Crystals that contain magnesium and their calculated mean nearest-neighbour distance, effective electron mass and band gap

Listed here are 6 crystals that contain magnesium together with their mean nearest-neighbour distance, effective electron mass and band gap, which were computed with PBE+D3(BJ)+U using VASP 6.6.1. Unlike the other columns, the mean atomic mass is derived from the formula rather than calculated.

| crystal | structure | mean atomic mass (u) | mean nearest-neighbour distance (Å) | electron mass (mₑ) | band gap (eV) |
|---|---|---|---|---|---|
| RbMg2AsS | I-4m2 | 48.21 | 2.5778 | 0.2 | 0.9 |
| MgZn2CdS4 | P3m1 | 49.46 | 2.3436 | 0.2 | 1.9 |
| Mg2Zn3CdSe3S3 | P31m | 57.52 | 2.4177 | 0.2 | 1.5 |
| MgZn3Cd2Se3S3 | P31m | 64.86 | 2.4279 | 0.2 | 1.1 |
| Mg2Zn3CdSe6 | P31m | 69.25 | 2.4764 | 0.1 | 1.6 |
| MgZn3Cd2Se6 | P31m | 76.59 | 2.4844 | 0.1 | 1.2 |

Among the entries, MgZn2CdS4 has the largest band gap at 1.9 eV, while RbMg2AsS has the smallest, at 0.9 eV. The band gap and the mean nearest-neighbour distance tend to move in opposite directions: where the band gap is larger, the mean nearest-neighbour distance is mostly smaller. Mg2Zn3CdSe6 and Mg2Zn3CdSe3S3 go against this: Mg2Zn3CdSe6 has the larger band gap of the two (1.6 eV against 1.5 eV), yet its mean nearest-neighbour distance is larger (2.4764 Å against 2.4177 Å).